# Mercury-doped crystals: distance to the site's neighbours, substitution energy and change in volume per atom

Using SevenNet at the SevenNet-0+D3(BJ) level, we have calculated the distance to the site's neighbours, substitution energy and change in volume per atom of 10 mercury-doped crystals, and the table below sets them side by side.

| crystal | crystal structure | defect | mean distance to neighbours (Å) | substitution energy (eV) | change in volume (%) |
|---|---|---|---|---|---|
| Al2Ga3InN6 | P-4m2 | Hg-doped, cell of 48 atoms | 2.2133 | 2.6 | 0.26 |
| AlBiO3 | R3c | Hg-doped, cell of 40 atoms | 2.2964 | 8.6 | 3.91 |
| Sc4AlN5 | R-3m | Hg-doped, cell of 40 atoms | 2.3077 | 6.1 | 3.07 |
| GaP | wurtzite | Hg-doped, cell of 36 atoms | 2.5027 | 1.4 | 1.22 |
| GaInAs2 | Amm2 | Hg-doped, cell of 32 atoms | 2.6146 | 1.0 | 1.56 |
| GaSe | R3m | Hg-doped, cell of 28 atoms | 2.6538 | 1.1 | 1.11 |
| ZnCd3Se4 | P-43m | Hg-doped, cell of 32 atoms | 2.6775 | 1.0 | 1.67 |
| Ga4TeSe3 | P3m1 | Hg-doped, cell of 32 atoms | 2.7708 | 1.1 | 0.68 |
| Al4GaSb5 | Imm2 | Hg-doped, cell of 30 atoms | 2.7837 | 0.4 | 0.89 |
| InAlSb2 | R3m | Hg-doped, cell of 28 atoms | 2.8106 | 0.3 | 0.89 |

The distance to the site's neighbours ranges from 2.2133 Å for Hg-doped Al2Ga3InN6 up to 2.8106 Å for Hg-doped InAlSb2. We can see a general tendency here: where the distance to the site's neighbours is larger, the substitution energy is mostly lower. The tendency does not hold for Hg-doped Ga4TeSe3 and Hg-doped GaInAs2. With a larger distance to the site's neighbours (2.7708 Å against 2.6146 Å), Hg-doped Ga4TeSe3 still has a higher substitution energy (1.1 eV against 1.0 eV).